# Crystals of space group I4/mmm that contain selenium compared by lattice parameter a, formation energy and density

We calculated the lattice parameter a, formation energy and density for 7 crystals of space group I4/mmm that contain selenium, using LDA in SIESTA 5.4.2, and collected the results in the table that follows. With LDA, volumes usually come out slightly smaller than measured, which makes the densities slightly too high.

```
crystal,a (Å),formation energy (eV/atom),density (g/cm³)
AlSe,3.8228,-0.641,4.468
CdPb4Se5,4.2576,-0.546,8.222
HgPb4Se5,4.2600,-0.495,8.752
SnPb4Se5,4.2851,-0.567,8.013
InSe,4.1101,-0.513,6.703
Ge3SeS2,3.8429,-0.367,4.988
GaSe,3.8875,-0.430,6.197
```

Of all the crystals here, the formation energy is highest for Ge3SeS2 (-0.367 eV/atom) and lowest for AlSe (-0.641 eV/atom). Sorting by lattice parameter a leaves the formation energies scattered, so for this set there is no clear link between them. The series AlSe -0.641 eV/atom, GaSe -0.430 eV/atom, InSe -0.513 eV/atom swaps a single element for the next one down its group, yet the formation energy follows no steady direction.